### Computed formation energy, minimum optical phonon frequency and volume per atom for crystals of two elements

For 9 crystals of two elements, the formation energy, minimum optical phonon frequency and volume per atom were calculated with r2SCAN using GPAW, and the results are collected below.

```
crystal  structure  formation energy (eV/atom)  min. optical phonon at Γ (cm⁻¹)  volume per atom (Å³)
IrPb        P6/mmm                      0.2185                          -110.53                  21.3
CdAs2       I4_122                     -0.1525                            53.18                  25.3
Si3Sn       Pmn2_1                      0.1030                            57.80                  23.4
K3Bi         Fm-3m                     -0.5013                            59.13                  39.3
V3Si         Pm-3n                     -0.4959                            77.09                  13.0
HfAl          Cmcm                     -0.4587                            92.25                  18.8
NiRu        P4/mmm                      0.1873                           183.90                  12.1
CrSi2       P6_222                     -0.2272                           209.30                  11.6
LuH2      fluorite                     -0.7653                           974.88                  10.4
```

Crystals with a higher minimum optical phonon frequency tend to have a smaller volume per atom. Exceptions exist. One is K3Bi, whose minimum optical phonon frequency of 59.13 cm⁻¹ is higher than the -110.53 cm⁻¹ of IrPb, while its volume per atom of 39.3 Å³ is larger than the 21.3 Å³ of IrPb. A negative frequency in the table marks an imaginary phonon mode. Where one appears, the structure is not stable in this form.